**Results for crystals of space group R-3m that contain platinum: maximum atomic spin moments**

For 6 crystals of space group R-3m that contain platinum, the table reports the maximum atomic spin moments as calculated with r2SCAN in the unnamed code. The geometries rest on a prior relaxation with PBEsol, a different method from the one used for the values. The calculations do not produce the mean atomic mass. The formula alone determines it.

| crystal | max. spin moment of an atom (μB) | mean atomic mass (u) |
|---|---|---|
| Ni6Pt | 0.87 | 78.2 |
| FePt | 3.02 | 125.5 |
| Fe2Ni2Pt | 3.01 | 84.8 |
| CoPt | 2.07 | 127.0 |
| CoNi6Pt | 2.13 | 75.8 |
| NiPt4 | 1.08 | 167.8 |

The table reveals no clear link between the maximum atomic spin moment and the mean atomic mass. The maximum atomic spin moment ranges from 0.87 μB for Ni6Pt to 3.02 μB for FePt.